Comparison of crystals that contain antimony by mean nearest-neighbour distance, density and band gap

Runs with r2SCAN in the unnamed plane-wave code give the mean nearest-neighbour distance, density and band gap of 8 crystals that contain antimony shown below. The atomic mass column needs no calculation. Each value derives from the formula.

```
crystal       structure  mean nearest-neighbour distance (Å)  density (g/cm³)  mean atomic mass (u)  band gap (eV)
AuSbTe             C2/c                               2.7154             8.69                 148.8            0.5
Ni4AgSn2Sb       I4/mmm                               2.5643             8.50                  87.7            0.0
GaIn2B3Sb6         P3m1                               2.4343             5.89                  88.5            0.0
Ga3InSb3As         Amm2                               2.6200             5.48                  95.5            0.0
In5Sb2AsP2          R3m                               2.6361             5.29                  95.4            0.0
AlGa2InSbAs3         Cm                               2.4965             5.08                  78.5            0.7
AlInSbAs           Pmm2                               2.5898             4.89                  84.6            0.6
Al2SbAs          Pmn2_1                               2.5105             4.00                  62.7            1.2
```

Sorting by mean atomic mass roughly reverses the order by band gap: the higher the mean atomic mass, the smaller the band gap, on the whole. Exceptions exist, among them AuSbTe and Ni4AgSn2Sb. The mean atomic mass of AuSbTe is higher (148.8 u versus 87.7 u), while its band gap is larger (0.5 eV versus 0.0 eV). The 3 crystals that contain aluminium have a mean band gap of 0.8 eV, the rest 0.1 eV.